This memo covers 9 crystals that contain zinc. Their minimum direct gap, volume per atom and density were calculated with Quantum ESPRESSO 7.5 using PBEsol, and the results are tabulated below. The mean atomic mass is derived from the formula, not from the calculations.

| crystal | structure | minimum direct gap (eV) | mean atomic mass (u) | volume per atom (Å³) | density (g/cm³) |
|---|---|---|---|---|---|
| Zn3CdHgSe5 | Imm2 | 0.40 | 90.4 | 24.7 | 6.1 |
| ZnSnP2 | I-42d | 0.81 | 61.5 | 22.3 | 4.6 |
| Zn2SeS | Cm | 1.60 | 60.4 | 20.7 | 4.9 |
| NaZnAs | P4/nmm | 0.41 | 54.4 | 20.0 | 4.5 |
| Mg6ZnS7 | R-3m | 2.22 | 31.1 | 17.1 | 3.0 |
| ZnBeS2 | I-42d | 2.97 | 34.6 | 16.5 | 3.5 |
| KZnF3 | cubic perovskite | 5.54 | 32.3 | 13.3 | 4.0 |
| ZnSb2O6 | P4_2/mnm | 0.77 | 45.0 | 11.5 | 6.5 |
| Mg6ZnCdO8 | P2/m | 2.72 | 28.2 | 9.9 | 4.7 |

On the whole, crystals with a higher mean atomic mass also have a larger volume per atom. ZnSb2O6 and Mg6ZnS7 are an exception: the mean atomic mass of ZnSb2O6 is higher (45.0 u against 31.1 u), but its volume per atom of 11.5 Å³ is smaller than that of Mg6ZnS7 (17.1 Å³). At the top of the range for volume per atom is Zn3CdHgSe5, with 24.7 Å³. At the bottom is Mg6ZnCdO8, with 9.9 Å³.